This table holds 10 crystals that contain copper. Each row gives the elastic constant C44, shear modulus and longitudinal speed of sound, calculated with PET-OMat-S in UPET.

```
crystal	structure	C44 (GPa)	shear modulus (GPa)	longitudinal speed of sound (km/s)
CoCu2AuSn4	P3m1	39.87	28	3.66
YCu	CsCl type	35.55	34	4.35
In3CoCu	P3m1	40.07	38	4.02
Ni3CuAg2	P3m1	36.73	46	4.61
Ti2CuAg	P4mm	83.33	49	5.09
ThAl8Cu4	I4/mmm	51.55	53	5.48
Cu6Pt	R-3m	46.96	57	4.60
CoCu2	P-3m1	50.82	62	5.16
Al3CuPt	P3m1	58.30	64	5.38
CuAgIr	P3m1	41.20	65	4.36
```

At the top of the longitudinal speed of sound scale stands ThAl8Cu4, with 5.48 km/s. At the bottom stands CoCu2AuSn4, with 3.66 km/s. As a rule, a higher elastic constant C44 comes with a higher longitudinal speed of sound. The rule is a tendency, not a law. An exception is CoCu2AuSn4 against YCu: CoCu2AuSn4 has the higher elastic constant C44 of the two (39.87 GPa against 35.55 GPa), yet its longitudinal speed of sound of 3.66 km/s is lower than that of YCu (4.35 km/s).